## Crystals of four elements, calculated transverse speed of sound and longitudinal speed of sound

This table holds calculated values of the transverse speed of sound and longitudinal speed of sound for 15 crystals of four elements. All calculations used MACE-MPA-0 and were run in MACE.

| crystal | transverse speed of sound (km/s) | longitudinal speed of sound (km/s) |
|---|---|---|
| TiCr3Mo4N8 (P3m1) | 4.66 | 8.68 |
| Al8C4S3O (R3m) | 4.37 | 7.74 |
| Zr2TiWSi4 (Pm) | 3.63 | 6.34 |
| Li2ScAsS4 (C2/m) | 3.44 | 5.93 |
| Ti3Ni3Si2Ge (P-62m) | 3.42 | 6.32 |
| BaSc2SnO6 (R3) | 3.31 | 6.19 |
| Na2TaAsO6 (R-3) | 3.04 | 6.12 |
| HfSnPb2O6 (P4/mmm) | 2.89 | 5.28 |
| CaCd2C3N6 (C2/m) | 2.52 | 5.47 |
| Al4Te2SeS (Pm) | 2.10 | 3.89 |
| CuAgPtIr (P3m1) | 1.96 | 4.04 |
| ZnCuPb2O6 (R3) | 1.95 | 4.43 |
| Mg3Si2GeAs6 (P31m) | 1.93 | 4.15 |
| AlSb3As2P2 (Pmm2) | 1.57 | 3.46 |
| HgSiSbN (P3m1) | 1.29 | 3.38 |

The transverse speed of sound ranges from 1.29 km/s for HgSiSbN to 4.66 km/s for TiCr3Mo4N8. The longitudinal speed of sound and the transverse speed of sound broadly follow each other in this table: where one is higher, the other is mostly higher.

An example that does not fit is BaSc2SnO6, whose longitudinal speed of sound (6.19 km/s) is higher than that of Li2ScAsS4 (5.93 km/s), although its transverse speed of sound (3.31 km/s) is lower than that of Li2ScAsS4 (3.44 km/s). Splitting the table helps here: 3 crystals contain titanium, with a mean transverse speed of sound of 3.90 km/s, while the other crystals average 2.53 km/s. Keep in mind that a calculation like this cannot tell whether each of these crystals can be made, and some are known only on paper.